Calculated mean nearest-neighbour distance and minimum direct gap of crystals of space group R3m

The table below gives the mean nearest-neighbour distance and minimum direct gap of 13 crystals of space group R3m, calculated with PBE+D3(BJ) in VASP. The column of mean atomic mass follows directly from each formula rather than from the calculations.

\begin{tabular}{lrrr}
\hline
crystal & mean nearest-neighbour distance (Å) & mean atomic mass (u) & minimum direct gap (eV) \\
\hline
SiPbCS & 2.031 & 69.8 & 0.5 \\
LaAlO3 & 2.097 & 42.8 & 1.5 \\
LaNbN2Cl2 & 2.320 & 55.1 & 1.9 \\
ZrHfN2Cl2 & 2.325 & 61.4 & 2.3 \\
GeSnP2 & 2.396 & 63.3 & 0.9 \\
WMoS4 & 2.403 & 68.0 & 1.6 \\
GaAlAs2 & 2.456 & 61.6 & 0.9 \\
Sb3AsSe3 & 2.490 & 96.7 & 1.2 \\
Sc2HgTe2S2 & 2.623 & 87.1 & 0.8 \\
YInSe2S & 2.707 & 78.7 & 1.7 \\
ScSbTe2S & 2.811 & 90.8 & 0.8 \\
Bi2Sb2Te3Se3 & 2.982 & 128.1 & 0.2 \\
CdI2 & 3.001 & 122.1 & 2.4 \\
\hline
\end{tabular}

At 3.001 Å, the mean nearest-neighbour distance of CdI2 is the largest in the table. The mean nearest-neighbour distance of SiPbCS, at 2.031 Å, is the smallest. Crystals with a larger mean nearest-neighbour distance tend to have a higher mean atomic mass as well. One departure from the tendency involves ZrHfN2Cl2 and SiPbCS. Although ZrHfN2Cl2 has the larger mean nearest-neighbour distance of the two, at 2.325 Å against 2.031 Å, its mean atomic mass of 61.4 u is lower than the 69.8 u of SiPbCS. The mean nearest-neighbour distance of GaAlAs2, 2.456 Å, is close to that of Sb3AsSe3, 2.490 Å. Their mean atomic masses, however, are 61.6 u and 96.7 u.